# Computed mean nearest-neighbour distance and minimum direct gap of crystals that contain nitrogen

This entry records mean nearest-neighbour distance and minimum direct gap of 11 crystals that contain nitrogen. The values were calculated with r2SCAN, using VASP 6.6.1.

| crystal | mean nearest-neighbour distance (Å) | minimum direct gap (eV) |
|---|---|---|
| YSc5N6 (Cmmm) | 2.243 | 0.4 |
| Y2GaInN4 (P-42m) | 2.095 | 0.8 |
| Cu3N (ReO3 type) | 1.897 | 0.9 |
| ZrPN3 (Amm2) | 1.730 | 1.0 |
| YScAlN3 (Imm2) | 2.157 | 1.6 |
| Sc2Al3GaN6 (Amm2) | 2.019 | 2.2 |
| HfSi2N4 (P2_1/m) | 1.775 | 2.8 |
| AlGa2N3 (I-4m2) | 1.921 | 2.9 |
| Li2HN (R3m) | 1.453 | 3.3 |
| Si5GeN8 (Pm) | 1.736 | 4.8 |
| AlB5N6 (P3m1) | 1.576 | 5.4 |

In most pairs of crystals, the one with the larger mean nearest-neighbour distance had the smaller minimum direct gap. The comparison of AlGa2N3 with ZrPN3 ran the other way. With 1.921 Å against 1.730 Å, AlGa2N3 had the larger mean nearest-neighbour distance, yet its minimum direct gap of 2.9 eV was larger than the 1.0 eV of ZrPN3. Although ZrPN3 and Si5GeN8 were close in mean nearest-neighbour distance (1.730 Å, 1.736 Å), their minimum direct gap was not: 1.0 eV for ZrPN3, 4.8 eV for Si5GeN8.